### Results for films with (110) faces: mean nearest-neighbour distance, maximum atomic spin moment and surface energy

I computed the mean nearest-neighbour distance, maximum atomic spin moment and surface energy for 21 films with (110) faces with PBEsol, using VASP, and collect the results in the following table.

| crystal | crystal structure | film | mean nearest-neighbour distance (Å) | max. spin moment of an atom (μB) | surface energy (J/m²) |
|---|---|---|---|---|---|
| GdN(110) | rock salt | 7.0 Å | 2.2363 | 6.8 | 1.9 |
| EuS(110) | rock salt | 12.1 Å | 2.8056 | 6.6 | 1.1 |
| MnRh2Ge(110) | Heusler | 4.3 Å | 2.5419 | 3.8 | 1.7 |
| FeRh(110) | CsCl type | 4.2 Å | 2.4926 | 3.2 | 2.2 |
| Fe2PdRu(110) | P4/mmm | 6.3 Å | 2.5076 | 3.1 | 2.2 |
| FePt(110) | P4/mmm | 3.8 Å | 2.5511 | 3.1 | 2.5 |
| Fe2PdPt(110) | Pmmm | 8.7 Å | 2.5946 | 3.0 | 2.1 |
| FeCo2Pt(110) | Pmmm | 8.4 Å | 2.4546 | 2.8 | 2.1 |
| Fe3Ni2(110) | C2/m | 7.5 Å | 2.3306 | 2.8 | 2.8 |
| FeCoB(110) | Fmmm | 3.6 Å | 1.9590 | 2.5 | 3.0 |
| CoNi(110) | P4/mmm | 5.1 Å | 2.3980 | 1.9 | 2.8 |
| Co(110) | fcc | 9.8 Å | 2.3699 | 1.8 | 2.9 |
| TiAg2Au(110) | P4/mmm | 7.1 Å | 2.7702 | 1.0 | 1.2 |
| FeNiB2(110) | Amm2 | 6.2 Å | 1.9102 | 0.9 | 2.3 |
| BeCo(110) | CsCl type | 14.5 Å | 2.2074 | 0.9 | 3.1 |
| NiPt(110) | P4/mmm | 5.7 Å | 2.5591 | 0.8 | 2.5 |
| Ni(110) | fcc | 4.9 Å | 2.3828 | 0.7 | 2.7 |
| CoGe(110) | CsCl type | 10.2 Å | 2.4243 | 0.6 | 0.8 |
| TiNi2W(110) | P4/mmm | 5.6 Å | 2.5457 | 0.4 | 2.7 |
| HfCoIrSi2(110) | Cmme | 4.8 Å | 2.3411 | 0.0 | 2.2 |
| Al2CoAg(110) | P4mm | 6.8 Å | 2.4598 | 0.0 | 1.2 |

The mean nearest-neighbour distance and the maximum atomic spin moment do not appear to be related in any clear way here. The mean nearest-neighbour distance is nearly the same for FeRh(110) and Al2CoAg(110) (2.4926 Å and 2.4598 Å), yet their maximum atomic spin moments differ clearly: 3.2 μB and 0.0 μB.